Densities of states near the Fermi level for a set of crystals that contain platinum

Here we consider 7 crystals that contain platinum and report their densities of states near the Fermi level, which were calculated at the LDA level with GPAW. The structures used here had previously been relaxed with PBEsol. The mean atomic mass is not a result of the calculations but follows directly from the chemical formula.

| crystal | DOS within 0.2 eV of the Fermi level (states/eV per atom) | mean atomic mass (u) |
|---|---|---|
| NiPtIr6 (P-6m2) | 1.697 | 175.9 |
| PtSe (zinc blende) | 0.858 | 137.0 |
| CoNiPt2 (P3m1) | 1.184 | 126.9 |
| Pt3TeSe5 (P31m) | 0.300 | 123.1 |
| Cu3Pt (C2/m) | 0.358 | 96.4 |
| Al3Pt2 (P-3m1) | 0.173 | 94.2 |
| NbNi2PtSi4 (Pm) | 0.420 | 64.7 |

The density of states near the Fermi level ranges from 0.173 states/eV per atom for Al3Pt2 to 1.697 states/eV per atom for NiPtIr6. Crystals with a higher mean atomic mass tend to have a higher density of states near the Fermi level as well. Among the departures from this tendency is Pt3TeSe5. Its mean atomic mass of 123.1 u exceeds the 64.7 u of NbNi2PtSi4, whereas its density of states near the Fermi level (0.300 states/eV per atom) is lower than the 0.420 states/eV per atom found for NbNi2PtSi4. The mean density of states near the Fermi level is 1.100 states/eV per atom among the 3 crystals that contain nickel and 0.422 states/eV per atom among the remaining ones.